### Calculated mean nearest-neighbour distance and minimum direct gap of crystals of four elements

Using HISS+SOC in the unnamed plane-wave code, we calculated the mean nearest-neighbour distance and minimum direct gap of 9 crystals of four elements, and the results are collected in the table below. The mean atomic mass is given by the formula of each crystal, not by the calculations.

```
crystal      structure  mean nearest-neighbour distance (Å)  minimum direct gap (eV)  mean atomic mass (u)
Al3Ga2InSb6       P3m1                                2.667                      0.6                  88.8
Al3Ga2InAs6       P3m1                                2.464                      1.4                  65.4
ZnCu2GeSe4       I-42m                                2.395                      1.3                  72.6
Al3Ga2InP6        P3m1                                2.375                      2.4                  43.4
SrPtS2O           Cmcm                                2.361                      2.0                  72.6
Ba2ZnWO6         Fm-3m                                2.121                      5.4                  62.0
Sr2ZnWO6          I4/m                                2.054                      5.6                  52.0
Ca2ZnWO6          I4/m                                2.011                      5.5                  42.5
Al3Ga2InN6        P3m1                                1.909                      3.5                  34.9
```

On the whole, crystals with a larger minimum direct gap have a smaller mean nearest-neighbour distance, though the rule is not strict. One pair that breaks the pattern is Sr2ZnWO6 and Al3Ga2InN6. Although Sr2ZnWO6 has a larger minimum direct gap (5.6 eV, compared with 3.5 eV for Al3Ga2InN6), its mean nearest-neighbour distance is larger (2.054 Å, compared with 1.909 Å).

Not all of these crystals have necessarily been made, and calculations like these cannot show whether they can be. Some exist only in theory.